## Estimated Vickers hardness and formation energy of crystals of four elements

Calculations with r2SCAN, performed in the unnamed plane-wave code, provide the estimated Vickers hardness and formation energy of the 13 crystals of four elements tabulated below.

| crystal | estimated Vickers hardness (GPa) | formation energy (eV/atom) |
|---|---|---|
| Al4SbAsP2 (Pm) | 6.6 | −0.53 |
| Ga6Sb2AsP3 (C2) | 7.0 | −0.36 |
| Al4SbAs2P (P-42m) | 6.4 | −0.53 |
| In6Sb3AsP2 (Pmm2) | 3.9 | −0.27 |
| GaInAsP (I2_12_12_1) | 6.1 | −0.42 |
| AlGaAsP (I2_12_12_1) | 7.6 | −0.59 |
| Al2In2Sb3As (Amm2) | 4.3 | −0.29 |
| AlIn3As3N (P3m1) | 4.7 | −0.21 |
| AlIn3Sb3N (P3m1) | 2.2 | 0.06 |
| In5AsP3N (Imm2) | 5.2 | −0.23 |
| Ga4SbAsP2 (Pm) | 7.1 | −0.37 |
| GaIn3Sb2As2 (Fmm2) | 4.1 | −0.29 |
| GaIn2Sb2As (Imm2) | 4.0 | −0.26 |

Crystals with a higher formation energy tend to have a lower estimated Vickers hardness, although the relation is not strict. Against this tendency, AlIn3As3N has a higher formation energy than In6Sb3AsP2 (−0.21 eV/atom and −0.27 eV/atom) but a higher estimated Vickers hardness (4.7 GPa and 3.9 GPa). The highest estimated Vickers hardness in the table belongs to AlGaAsP (7.6 GPa), whereas the lowest estimated Vickers hardness is found for AlIn3Sb3N (2.2 GPa).